Crystals of space group Cmcm compared by density and maximum zone-centre phonon frequency without LO shift

SIESTA calculations with AM05 gave the density and maximum zone-centre phonon frequency without LO shift of the 6 crystals of space group Cmcm in the table.

<table>
<tr><th>crystal</th><th>density (g/cm³)</th><th>max. phonon at Γ, no LO shift (cm⁻¹)</th></tr>
<tr><td>AgPbI3</td><td>6.6</td><td>122</td></tr>
<tr><td>LiTa2O5</td><td>6.6</td><td>949</td></tr>
<tr><td>InPbI3</td><td>5.8</td><td>107</td></tr>
<tr><td>TlCu2Br3</td><td>5.8</td><td>217</td></tr>
<tr><td>SrCuBiS3</td><td>5.7</td><td>275</td></tr>
<tr><td>NaCu2Br3</td><td>3.9</td><td>217</td></tr>
</table>

Mean density: 5.1 g/cm³ for the 3 crystals that contain copper, 6.3 g/cm³ for the remaining ones. No pattern connecting density and maximum zone-centre phonon frequency without LO shift emerges from this table.